Poisson's ratio, transverse speed of sound, mean nearest-neighbour distance and maximum zone-centre phonon frequency without LO shift of crystals that contain aluminium

Below are 8 crystals that contain aluminium. Their Poisson's ratio, transverse speed of sound, mean nearest-neighbour distance and maximum zone-centre phonon frequency without LO shift were calculated with MACE-MPA-0. The program was MACE.

| crystal | Poisson's ratio | transverse speed of sound (km/s) | mean nearest-neighbour distance (Å) | max. phonon at Γ, no LO shift (cm⁻¹) |
|---|---|---|---|---|
| KZr2AlO6 (Fm-3m) | 0.3212 | 3.786 | 2.27 | 805 |
| Y2Sc2AlN5 (R3m) | 0.2373 | 4.870 | 2.28 | 632 |
| Y4AlN5 (C2/m) | 0.2571 | 4.145 | 2.33 | 576 |
| Al5Cu (P2/m) | 0.3774 | 2.538 | 2.73 | 300 |
| Al2CuAg (R3m) | 0.3515 | 2.242 | 2.66 | 285 |
| NaLiAl2S4 (C222_1) | 0.3548 | 2.469 | 2.34 | 467 |
| Al2InBAs4 (Cm) | 0.3141 | 2.535 | 2.33 | 414 |
| La3Al2CoO9 (P4/mmm) | 0.2587 | 3.879 | 2.07 | 633 |

Crystals with a higher transverse speed of sound mostly have a lower Poisson's ratio. An exception is Al5Cu. Its transverse speed of sound of 2.538 km/s is higher than the 2.242 km/s of Al2CuAg. Its Poisson's ratio of 0.3774 is higher than the 0.3515 of Al2CuAg. The highest transverse speed of sound in the table belongs to Y2Sc2AlN5, at 4.870 km/s. The lowest belongs to Al2CuAg, at 2.242 km/s. Whether all of these crystals can be made is not answered by such calculations. Some of them have only been studied on paper.